## Overview of maximum gap near the Fermi level and defect formation energy in oxygen interstitials

Below are the maximum gap near the Fermi level and defect formation energy of 17 oxygen interstitials. Every value was computed with PBEsol using Quantum ESPRESSO 7.5.

| crystal | crystal structure | defect | max. gap near the Fermi level (eV) | defect formation energy (eV) |
|---|---|---|---|---|
| Zr3HfO8 | I-42m | O interstitial, cell of 25 atoms | 4.0 | 1.940 |
| Sc2GaInO6 | R3 | O interstitial, cell of 41 atoms | 3.0 | 1.523 |
| Al2Ru | Fddd | O interstitial, cell of 25 atoms | 0.4 | −0.442 |
| Al2GaInO6 | Cm | O interstitial, cell of 31 atoms | 2.6 | 1.911 |
| NaCrO2 | C2/m | O interstitial, cell of 33 atoms | 1.4 | 2.063 |
| CdSe | wurtzite | O interstitial, cell of 37 atoms | 0.4 | 0.110 |
| Na3Ag3I2O2 | P-4m2 | O interstitial, cell of 31 atoms | 0.5 | 0.241 |
| ScGaO3 | P6_3/mmc | O interstitial, cell of 31 atoms | 2.4 | 0.353 |
| Mg4ZrTiO8 | C2/m | O interstitial, cell of 29 atoms | 2.8 | 1.288 |
| Si3N4 | I-43d | O interstitial, cell of 29 atoms | 3.2 | 1.881 |
| ScInN2 | P4/mmm | O interstitial, cell of 33 atoms | 0.6 | 0.524 |
| Zn3CdSeS3 | P3m1 | O interstitial, cell of 33 atoms | 0.7 | −0.139 |
| Mg2Ga3InO8 | R-3m | O interstitial, cell of 29 atoms | 2.3 | 1.846 |
| TaNbO5 | Pmc2_1 | O interstitial, cell of 29 atoms | 2.0 | 1.203 |
| Ga2InN3 | P-3m1 | O interstitial, cell of 25 atoms | 0.7 | 1.046 |
| LiSiBO4 | I-4 | O interstitial, cell of 36 atoms | 4.1 | 2.169 |
| V2MnO6 | C2/m | O interstitial, cell of 28 atoms | 0.5 | 1.244 |

There is a general tendency here: where the defect formation energy is higher, the maximum gap near the Fermi level is usually larger as well. One exception is the O interstitial in NaCrO2 against the O interstitial in Sc2GaInO6: the O interstitial in NaCrO2 has the higher defect formation energy (2.063 eV against 1.523 eV), yet its maximum gap near the Fermi level is smaller, at 1.4 eV compared with 3.0 eV. Of the crystals in the table, 11 contain oxygen. Their mean maximum gap near the Fermi level is 2.3 eV, while that of the others is 1.0 eV.

The defects carry no charge, and atoms are exchanged with the pure elements when computing their energies.